# Crystals of space group Fm-3m: minimum optical phonon frequency and Poisson's ratio

The table contains 9 crystals of space group Fm-3m together with their minimum optical phonon frequency and Poisson's ratio, which were calculated with PBE in GPAW.

| crystal | min. optical phonon at Γ (cm⁻¹) | Poisson's ratio |
|---|---|---|
| Li3Ag | 163 | 0.366 |
| Sr3In | 53 | 0.305 |
| Sr2HfPbO6 | -181 | 0.279 |
| SrSn2PbO6 | -175 | 0.257 |
| Ba2TiPbO6 | 36 | 0.249 |
| Li3Ga | 199 | 0.248 |
| Ba2ZrTiO6 | 76 | 0.241 |
| Li3Pb | 191 | 0.236 |
| Rb2KScH6 | -103 | 0.228 |

No clear relation between minimum optical phonon frequency and Poisson's ratio could be seen in this table. Li3Ag had the highest Poisson's ratio of all the crystals, 0.366, whereas the Poisson's ratio of Rb2KScH6 was the lowest, 0.228.

In the table of phonon frequencies, a negative value stood for an imaginary frequency, which meant that the structure was not stable in this form.